Below are the density of states near the Fermi level, work function and mean nearest-neighbour distance for 9 single layers, calculated with AM05 as implemented in SIESTA.

```
crystal,DOS within 0.2 eV of the Fermi level (states/eV per atom),work function (eV),mean nearest-neighbour distance (Å)
NbS2,0.85,6.082,2.4686
ZrSnSe4,0.22,5.914,2.7080
NbSe2,0.91,5.626,2.6083
CrNiS2Br2,0.46,5.425,2.3422
NbTe2,1.07,5.027,2.8070
VClO,0.87,5.015,2.0863
TiClO,0.50,5.009,2.1331
Mo2GeO2,1.03,4.735,1.9908
Mn2GeO2,0.53,4.383,1.8851
```

Of all the entries, NbS2 shows the largest work function (6.082 eV) and Mn2GeO2 the smallest (4.383 eV). On the whole, a larger work function goes along with a larger mean nearest-neighbour distance in this set. The trend breaks for NbS2 relative to NbTe2, where a larger work function (6.082 eV rather than 5.027 eV) comes with a mean nearest-neighbour distance that is smaller, namely 2.4686 Å rather than 2.8070 Å.